Crystals of space group P3m1 that contain nitrogen, with bulk modulus, minimum optical phonon frequency and lattice parameter a

Given below are bulk modulus, minimum optical phonon frequency and lattice parameter a of 13 crystals of space group P3m1 that contain nitrogen, as calculated with PBE using VASP. The mean atomic mass is not a calculated result. It follows from the formula.

| crystal | bulk modulus (GPa) | mean atomic mass (u) | min. optical phonon at Γ (cm⁻¹) | a (Å) |
|---|---|---|---|---|
| In3SbAsN | 49.66 | 92.5 | 31 | 4.1725 |
| HgGeAsN | 65.85 | 90.5 | 46 | 3.8531 |
| HgSiAsN | 74.88 | 79.4 | 52 | 3.7601 |
| Ga3AsPN | 81.71 | 54.8 | 61 | 3.7427 |
| Al2InP2N | 85.28 | 40.8 | 63 | 3.7286 |
| HgSiPN | 87.20 | 68.4 | 63 | 3.6385 |
| AlGa2P2N | 95.54 | 40.4 | 74 | 3.6402 |
| Sc2AlInN4 | 143.67 | 36.0 | 84 | 3.4481 |
| CdSiN2 | 135.78 | 42.1 | 119 | 3.1552 |
| AlGa2N3 | 178.69 | 34.7 | 122 | 3.1880 |
| B4AsPN2 | 195.55 | 22.1 | 127 | 2.9539 |
| ZrWN | 230.70 | 96.4 | 128 | 3.1634 |
| AlWCN | 210.55 | 59.2 | 144 | 3.1248 |

Of all entries, AlWCN has the highest minimum optical phonon frequency (144 cm⁻¹) and In3SbAsN the lowest (31 cm⁻¹). A tendency is seen: as the minimum optical phonon frequency rises, the bulk modulus mostly rises with it. The trend is not followed by CdSiN2 and Sc2AlInN4. The minimum optical phonon frequency of CdSiN2 is higher (119 cm⁻¹, against 84 cm⁻¹ for Sc2AlInN4), while the bulk modulus of CdSiN2, at 135.78 GPa, is lower than the 143.67 GPa of Sc2AlInN4. Averaged over the 3 crystals that contain mercury, the minimum optical phonon frequency is 54 cm⁻¹. Over the remaining crystals it is 95 cm⁻¹.